Listed here are 16 crystals of space group I-42d together with their density and lattice parameter c. The calculations used PBE+D3(BJ) as implemented in CP2K 2026.2. Mean atomic masses come straight from the formulas, not from the calculations.

```
crystal  density (g/cm³)    c (Å)  mean atomic mass (u)
SnS2               3.840  10.6145                    61
ZnGeAs2            5.243  11.2485                    72
CdSiAs2            5.014  10.9611                    73
GaInSb2            5.539  12.6592                   107
TlCuSe2            6.864  11.8605                   106
LiAlTe2            4.161  11.7500                    72
InAgSe2            5.673  11.9178                    95
SiS2               2.430   8.8339                    31
CdSnAs2            5.525  12.0815                    95
ZnSnAs2            5.423  11.8316                    83
InCuSe2            5.681  11.6782                    84
CdGeAs2            5.462  11.3384                    84
GaCuSe2            5.480  11.1517                    73
LiInSe2            4.526  11.7717                    70
GaCuS2             4.408  10.5280                    49
KInSe2             4.075   8.8406                    78
```

On the whole, lattice parameter c follows mean atomic mass: where the mean atomic mass is higher, the lattice parameter c tends to be larger. KInSe2 and LiInSe2 go against this: KInSe2 has the higher mean atomic mass of the two (78 u against 70 u), yet its lattice parameter c is smaller, 8.8406 Å against 11.7717 Å.